Calculated formation energy and maximum atomic spin moment are given for 13 crystals that contain lithium, using PBE+U as implemented in VASP 6.6.1.

\begin{tabular}{lrrr}
\hline
crystal & structure & formation energy (eV/atom) & max. spin moment of an atom (μB) \\
\hline
NaLi3Fe4O8 & P-1 & -1.91 & 4.27 \\
Li4NbFe3O8 & C2/m & -2.18 & 4.26 \\
LiMn8O13 & R-3 & -1.91 & 4.03 \\
Li4Fe3WO8 & R-3m & -2.01 & 3.72 \\
Li5Zr2Co3O10 & P1 & -2.42 & 3.07 \\
Li2Co3WO8 & Cc & -1.80 & 3.01 \\
Cs2LiV3F12 & R-3m & -3.25 & 1.90 \\
Na4Li2NiO4 & P2\_1/m & -1.54 & 1.78 \\
Li4Co3NiO8 & R-3m & -1.71 & 1.48 \\
CsLiVO3 & Cmcm & -2.36 & 1.05 \\
Li3VCo3O8 & C2/m & -1.86 & 0.98 \\
Ba3Li2V4O13 & I4/mmm & -2.67 & 0.91 \\
LiCoO2 & Fd-3m & -1.78 & 0.00 \\
\hline
\end{tabular}

With -1.54 eV/atom, the formation energy of Na4Li2NiO4 is the highest in the set. At the other end, Cs2LiV3F12 has -3.25 eV/atom. Across these crystals, formation energy does not follow maximum atomic spin moment in any evident way. The 4 crystals that contain vanadium have a mean formation energy of -2.54 eV/atom, the others -1.92 eV/atom.